**Crystals of space group I-42d: maximum zone-centre phonon frequency without LO shift and density**

The table lists 14 crystals of space group I-42d with their maximum zone-centre phonon frequency without LO shift and density. All values were calculated with PET-OMAD-S in UPET 0.3.1.

```
crystal  max. phonon at Γ, no LO shift (cm⁻¹)  density (g/cm³)
CuBS2                                     651              4.2
YGaN2                                     632              5.9
ZnBeS2                                    567              3.5
SiS2                                      538              2.3
SiPbP2                                    486              5.6
CdSiP2                                    472              4.0
LiGaS2                                    384              3.0
MgGeP2                                    374              3.0
LiTlSe2                                   358              5.7
LiGaSe2                                   352              4.2
KInS2                                     336              3.2
Sc2CdS4                                   336              3.9
LiGaTe2                                   325              4.7
MgGeSb2                                   253              4.5
```

The density varies without a clear pattern when the crystals are compared by maximum zone-centre phonon frequency without LO shift. Among these crystals, the density is highest for YGaN2 (5.9 g/cm³). It is lowest for SiS2 (2.3 g/cm³).